This table covers 16 crystals that contain mercury. Its columns give the mean nearest-neighbour distance, effective electron mass and effective hole mass. The numbers come from r2SCAN calculations run in VASP. The column with the mean atomic mass needs no calculation. You can get it from the formula alone.

```
crystal      structure  mean nearest-neighbour distance (Å)  electron mass (mₑ)  hole mass (mₑ)  mean atomic mass (u)
Be2Hg2SeS3        P3m1                                2.278                 0.2           0.394                 74.29
SrHgO2            Pnma                                2.298                 0.4           0.705                 80.05
MgHgS2            R-3m                                2.392                 0.3           1.054                 72.25
Zn3Cd2HgS6        P3m1                                2.399                 0.2           0.483                 67.83
ZnHgS2            P3m1                                2.406                 0.1           0.300                 82.52
Zn2CdHg2S5        Imm2                                2.415                 0.1           0.317                 80.47
Zn3Hg2Se4S         R3m                                2.457                 0.1           0.201                 94.53
ZnHg2PbS4          R3m                                2.520                 0.2           0.371                100.25
Zn5HgTe6          P3m1                                2.658                 0.1           0.264                107.76
Zn2Cd2HgTe5         Cm                                2.717                 0.1           0.192                119.42
BeHg2PbTe4         R3m                                2.738                 0.4           0.240                140.97
HgPb3Se2S2          Cm                                2.739                 0.3           0.458                130.53
MgHgTe2           P3m1                                2.814                 0.1           0.183                120.02
Mg2Cd3HgTe6         C2                                2.817                 0.1           0.274                112.67
MgHg2Te3         I-4m2                                2.820                 0.1           0.131                134.71
Na2HgI4            I-4                                2.907                 0.6           0.999                107.74
```

There is a tendency in the table. Crystals with a larger mean nearest-neighbour distance generally show a higher mean atomic mass. It holds for most crystals, but not necessarily for all. The trend has exceptions, and Na2HgI4 and BeHg2PbTe4 are one example. Na2HgI4 has a larger mean nearest-neighbour distance than BeHg2PbTe4 (2.907 Å versus 2.738 Å). Still, the mean atomic mass of Na2HgI4 is lower (107.74 u versus 140.97 u). Which crystal has the largest mean nearest-neighbour distance? The answer is Na2HgI4, with 2.907 Å. The smallest mean nearest-neighbour distance is found for Be2Hg2SeS3, with 2.278 Å.